A comparison of lattice parameter a, density and density of states near the Fermi level across crystals of space group P-6m2 that contain sulfur

Calculations with PBE+D3(BJ), performed in VASP, provide the lattice parameter a, density and density of states near the Fermi level of the 19 crystals of space group P-6m2 that contain sulfur gathered in the following table.

```
crystal	a (Å)	density (g/cm³)	DOS within 0.2 eV of the Fermi level (states/eV per atom)
GaCuSeS	3.826	5.0	0.17
SnSeS	3.721	5.6	0.42
TaSnSe2S2	3.502	6.7	0.41
TaSbSe2S2	3.488	6.7	0.60
TaTeS	3.375	8.8	1.10
VInSe2S2	3.359	5.4	0.64
NbReSe2S2	3.323	7.2	0.74
TiNbS4	3.303	4.0	0.52
NbAsS4	3.302	4.3	0.67
TaNbS4	3.301	5.9	0.81
PtMoS4	3.247	6.5	0.53
TaFeS4	3.233	5.9	0.64
NbPS4	3.232	3.9	0.61
TaVS4	3.230	5.6	0.59
TaMoS4	3.227	6.2	0.39
NbWS4	3.224	6.2	0.42
VWS4	3.147	5.9	0.30
ReMoS4	3.140	6.7	0.57
VMnS4	3.093	4.1	0.65
```

Within this table, the density and the lattice parameter a show no clear relation to each other. For the 6 entries that contain selenium, the mean lattice parameter a comes to 3.537 Å. The other entries average 3.235 Å. The lattice parameter a ranges from 3.093 Å for VMnS4 to 3.826 Å for GaCuSeS.